### Formation energy, band gap and volume per atom of crystals that contain tellurium

For 9 crystals that contain tellurium we have calculated the formation energy, band gap and volume per atom with r2SCAN, using VASP, and the results are collected in the following table.

| crystal | structure | formation energy (eV/atom) | band gap (eV) | volume per atom (Å³) |
|---|---|---|---|---|
| Si2GeSnTe8 | P3 | 0.2067 | 0.0 | 49.7 |
| KAsTe2 | P4/mbm | −0.3028 | 0.0 | 33.5 |
| GaBi2SbTe6 | Cm | −0.0010 | 0.0 | 33.5 |
| La3Te2S | I4/mmm | −1.9897 | 0.0 | 31.4 |
| Li2SiTe3 | Imm2 | −0.6270 | 0.4 | 29.5 |
| AgInTe2 | P-42_1m | −0.2213 | 0.0 | 29.1 |
| LaTeF | P6_3mc | −2.8915 | 1.9 | 28.1 |
| LiTeH | Pmc2_1 | −0.4971 | 2.5 | 23.5 |
| Li2ZrTeO6 | R3 | −2.3745 | 3.7 | 10.7 |

On the whole, the band gap is smaller where the volume per atom is larger. This is a tendency, not a strict law. One departure from the rule is found in Li2SiTe3, whose volume per atom of 29.5 Å³ is larger than the 29.1 Å³ of AgInTe2, while its band gap of 0.4 eV is larger than the 0.0 eV of AgInTe2.

The 3 crystals that contain lithium have a mean volume per atom of 21.2 Å³, the others one of 34.2 Å³. The largest volume per atom in the table belongs to Si2GeSnTe8 (49.7 Å³), the smallest to Li2ZrTeO6 (10.7 Å³).